# The density of states near the Fermi level, net spin moment per atom and work function of films with (0001) faces that contain cobalt

With PBE in VASP 6.6.1, the density of states near the Fermi level, net spin moment per atom and work function were calculated for 13 films with (0001) faces that contain cobalt. The results are listed in the table.

| crystal | crystal structure | film | DOS within 0.2 eV of the Fermi level (states/eV per atom) | net moment per atom (μB) | work function (eV) |
|---|---|---|---|---|---|
| Co2Cu(0001) | – | 12 Å, Cu at the surface | 0.758 | 1.1 | 4.872 |
| Co5Ag2(0001) | – | 14 Å, Ag at the surface | 0.766 | 1.1 | 4.744 |
| Fe3Co2(0001) | – | 8 Å, Co at the surface | 0.851 | 2.3 | 4.309 |
| Co3Cu2(0001) | – | 10 Å, Cu at the surface | 0.857 | 1.0 | 4.933 |
| Fe3CoPt(0001) | – | 8 Å, Pt at the surface | 0.868 | 2.1 | 4.822 |
| Al2Co3(0001) | – | 10 Å, Al at the surface | 0.889 | 0.9 | 4.004 |
| Co(0001) | P6_3/mmc | 18.2 Å | 0.899 | 1.6 | 4.921 |
| Co3W(0001) | P6_3/mmc | 8.2 Å | 0.940 | 0.3 | 5.075 |
| Fe3CoPd(0001) | – | 8 Å, Pd at the surface | 0.997 | 2.1 | 4.399 |
| Co3Mo(0001) | P6_3/mmc | 6.1 Å | 1.049 | 0.5 | 4.964 |
| Co3Ir2(0001) | – | 10 Å, Ir at the surface | 1.101 | 1.1 | 5.405 |
| Ti2Co(0001) | – | 14 Å, Co at the surface | 1.244 | 0.4 | 4.105 |
| FeCo2(0001) | – | 12 Å, Co at the surface | 1.257 | 1.9 | 4.888 |

The net spin moment per atom ranges from 0.3 μB for Co3W(0001) to 2.3 μB for Fe3Co2(0001). Between work function and net spin moment per atom, no clear connection appears in this table. Co(0001) and Co3Mo(0001) have nearly the same work function: 4.921 eV and 4.964 eV. Their net spin moment per atom differs clearly, 1.6 μB against 0.5 μB.